Calculated elastic constant C12 and elastic constant C13 of crystals of three elements

For 6 crystals of three elements we collect here the elastic constant C12 and elastic constant C13, obtained from calculations with PET-OMat-S in UPET.

| crystal | structure | C12 (GPa) | C13 (GPa) |
|---|---|---|---|
| TaWN | R-3m | 226.03 | 230 |
| WMo2N3 | P6_3/mmc | 217.70 | 217 |
| TiCrN2 | P3m1 | 164.94 | 146 |
| BaReO3 | P6_3/mmc | 48.25 | 43 |
| Ge2Pb5C3 | R3m | 23.81 | 15 |
| Li2PdH4 | I4/mmm | 4.49 | 6 |

The crystals line up in the same sequence whether one sorts them by elastic constant C12 or by elastic constant C13. In this set, no crystal exceeds TaWN in elastic constant C12 (226.03 GPa), and none falls below Li2PdH4 (4.49 GPa).